Calculations with PBE in VASP give the Young's modulus and Poisson's ratio of 16 crystals of three elements. The table collects the results.

```
crystal	Young's modulus (GPa)	Poisson's ratio
Cd2HgS3 (Imm2)	45.49	0.356
ScGaN2 (R-3m)	236.14	0.304
GaCuO2 (P6_3/mmc)	153.64	0.328
CaMg2N2 (P-3m1)	176.85	0.209
RbKCl2 (P4/mmm)	21.11	0.302
TiMoP2 (Imm2)	262.23	0.254
NaSbO2 (C2/c)	44.04	0.253
AgSbO3 (Fd-3m)	160.90	0.287
NaLi3Br4 (Pm-3m)	36.24	0.246
MgBe3O4 (Cm)	215.40	0.289
YAsO4 (I4_1/amd)	140.83	0.309
NaAgTe (P4/nmm)	30.79	0.324
Mg4ZnS5 (C2/m)	121.40	0.236
Sc2CdO4 (spinel)	149.69	0.322
Li4MgHg3 (Im-3m)	42.20	0.273
BaSrCd2 (Heusler)	33.44	0.246
```

Among these crystals, the Poisson's ratio of Cd2HgS3 is highest, namely 0.356. That of CaMg2N2 is lowest, namely 0.209. The table gives no sign of a clear link between the Poisson's ratio and the Young's modulus.